Mean nearest-neighbour distance, maximum zone-centre phonon frequency without LO shift and band gap in crystals of three elements

The values in the following table are the mean nearest-neighbour distance, maximum zone-centre phonon frequency without LO shift and band gap of 18 crystals of three elements. I obtained them from PBE calculations carried out in VASP 6.6.1. Of the quantities listed, only the mean atomic mass is not a calculated value, because it is given by the formula.

\begin{tabular}{lrrrrr}
\hline
crystal & structure & mean atomic mass (u) & mean nearest-neighbour distance (Å) & max. phonon at Γ, no LO shift (cm⁻¹) & band gap (eV) \\
\hline
ScAlO3 & R3m & 23.99 & 1.928 & 652 & 3.98 \\
KNa2Cl3 & Immm & 31.90 & 2.864 & 200 & 4.86 \\
Mg4ZnS5 & I4/m & 32.29 & 2.582 & 286 & 1.85 \\
LaNO4 & I4\_1/amd & 36.15 & 1.572 & 840 & 3.39 \\
AlMoN2 & P3m1 & 37.74 & 1.921 & 722 & 0.00 \\
MgCuS2 & P-4m2 & 37.99 & 2.335 & 338 & 0.00 \\
PdPtF8 & C2 & 45.35 & 1.928 & 644 & 0.66 \\
Nb4CN3 & Cmmm & 53.21 & 2.189 & 680 & 0.00 \\
Fe3Co2Ni & P4/mmm & 57.35 & 2.457 & 257 & 0.00 \\
TaRuO4 & Cmmm & 57.67 & 2.011 & 698 & 0.00 \\
Mn2ZnNi & P4/mmm & 58.49 & 2.552 & 235 & 0.00 \\
FeCo2Ge & Heusler & 61.59 & 2.484 & 239 & 0.00 \\
HfGeN2 & R-3m & 69.78 & 2.284 & 555 & 0.22 \\
CsAg3O2 & P-3m1 & 81.42 & 2.358 & 495 & 1.38 \\
LiGa2Pt & Heusler & 85.37 & 2.676 & 328 & 0.00 \\
TiTaRu2 & P4/mmm & 107.74 & 2.689 & 264 & 0.00 \\
YNiBi & half-Heusler & 118.86 & 2.811 & 174 & 0.19 \\
Cd3Hg2Te5 & R3m & 137.64 & 2.871 & 144 & 0.00 \\
\hline
\end{tabular}

A larger mean nearest-neighbour distance mostly goes with a lower maximum zone-centre phonon frequency without LO shift in this table. LiGa2Pt has a larger mean nearest-neighbour distance than Fe3Co2Ni (2.676 Å against 2.457 Å), yet its maximum zone-centre phonon frequency without LO shift is higher: 328 cm⁻¹ against 257 cm⁻¹. I compared the 4 crystals that contain nitrogen with the remainder. Their mean maximum zone-centre phonon frequency without LO shift is 699 cm⁻¹, that of the others 354 cm⁻¹. I find the highest maximum zone-centre phonon frequency without LO shift for LaNO4 and the lowest for Cd3Hg2Te5, at 840 cm⁻¹ and 144 cm⁻¹ respectively.